## Lattice parameter b, minimum optical phonon frequency and shear modulus across a set of crystals of space group P2/m that contain sulfur

Each row of the table is one of 7 crystals of space group P2/m that contain sulfur, and the columns give the lattice parameter b, minimum optical phonon frequency and shear modulus. These values were obtained by calculation with PET-OMat-S in UPET 0.3.1.

```
crystal,b (Å),min. optical phonon at Γ (cm⁻¹),shear modulus (GPa)
LiNiSe2S2,3.7228,95.96,18.9
Li2HfNiS4,3.4777,-81.10,30.6
Ge4Te2SeS,4.0948,-118.87,30.6
NiCuSe2S2,3.7389,37.63,16.0
Ge3SeS2,3.9023,-134.39,33.8
FeReS4,3.3298,155.26,100.2
ZnReS4,3.6155,74.87,43.2
```

Scanning the minimum optical phonon frequency column, you will find the largest value for FeReS4, at 155.26 cm⁻¹, and the smallest for Ge3SeS2, at −134.39 cm⁻¹. Sort the rows by minimum optical phonon frequency and the lattice parameter b mostly drops as you go, so a higher minimum optical phonon frequency usually means a smaller lattice parameter b. LiNiSe2S2 and Li2HfNiS4 run against this tendency. LiNiSe2S2 has the higher minimum optical phonon frequency of the two (95.96 cm⁻¹ and −81.10 cm⁻¹), while its lattice parameter b is larger (3.7228 Å and 3.4777 Å).

Newcomers are often puzzled by negative phonon frequencies in tables like this one. By convention, a negative entry marks an imaginary frequency, and an imaginary frequency tells us the structure cannot be stable in this form.